# Table of Young's modulus and elastic constant C11 for crystals that contain cobalt

Included here are 16 crystals that contain cobalt, each with its Young's modulus and elastic constant C11. The calculations were carried out in SevenNet at the SevenNet-l3i5 level.

```json
[
  {"crystal": "Al3CoCu", "structure": "P3m1", "Young's modulus (GPa)": 144.11, "C11 (GPa)": 205.23},
  {"crystal": "NbCo3Cu3Os", "structure": "P-4m2", "Young's modulus (GPa)": 119.00, "C11 (GPa)": 232.05},
  {"crystal": "CoRh", "structure": "P3m1", "Young's modulus (GPa)": 197.62, "C11 (GPa)": 298.59},
  {"crystal": "Co3PtSi4", "structure": "R3", "Young's modulus (GPa)": 135.35, "C11 (GPa)": 303.17},
  {"crystal": "TiTa2Co9", "structure": "P-3m1", "Young's modulus (GPa)": 192.15, "C11 (GPa)": 320.47},
  {"crystal": "CoNiRu2Si8", "structure": "R3m", "Young's modulus (GPa)": 69.32, "C11 (GPa)": 173.90},
  {"crystal": "TiCo4Mo", "structure": "F-43m", "Young's modulus (GPa)": 246.86, "C11 (GPa)": 339.82},
  {"crystal": "HfCo3", "structure": "Cu3Au type", "Young's modulus (GPa)": 105.57, "C11 (GPa)": 208.66},
  {"crystal": "Mn3GaCo3Pb", "structure": "P4mm", "Young's modulus (GPa)": 158.01, "C11 (GPa)": 142.52},
  {"crystal": "TiTa2NbCo8", "structure": "P3m1", "Young's modulus (GPa)": 160.16, "C11 (GPa)": 313.43},
  {"crystal": "Al6CoNiRu", "structure": "P3m1", "Young's modulus (GPa)": 53.49, "C11 (GPa)": 121.84},
  {"crystal": "MnCoNi6", "structure": "P4/mmm", "Young's modulus (GPa)": 223.66, "C11 (GPa)": 249.38},
  {"crystal": "Nb2Co9Mo", "structure": "R3m", "Young's modulus (GPa)": 166.95, "C11 (GPa)": 308.46},
  {"crystal": "Mn3Co3Sn2", "structure": "P4mm", "Young's modulus (GPa)": 126.39, "C11 (GPa)": 120.12},
  {"crystal": "Nb2Co7WMo3", "structure": "R3m", "Young's modulus (GPa)": 233.16, "C11 (GPa)": 361.74},
  {"crystal": "CoNi6Pt", "structure": "P4/mmm", "Young's modulus (GPa)": 219.39, "C11 (GPa)": 302.74}
]
```

Sorting the table by Young's modulus shows that the elastic constant C11 is mostly higher where the Young's modulus is higher, though not in every case. One counter-example is MnCoNi6, whose Young's modulus of 223.66 GPa is higher than the 160.16 GPa of TiTa2NbCo8. Even so, its elastic constant C11 is lower, at 249.38 GPa compared with 313.43 GPa. Likewise, Mn3GaCo3Pb has a higher Young's modulus than NbCo3Cu3Os (158.01 GPa versus 119.00 GPa), whilst its elastic constant C11 is lower (142.52 GPa versus 232.05 GPa). TiCo4Mo has the highest Young's modulus of all entries, at 246.86 GPa. At the other end is Al6CoNiRu, with 53.49 GPa. Mn3GaCo3Pb and TiTa2NbCo8 have nearly the same Young's modulus (158.01 GPa and 160.16 GPa) but clearly different values of elastic constant C11 (142.52 GPa and 313.43 GPa).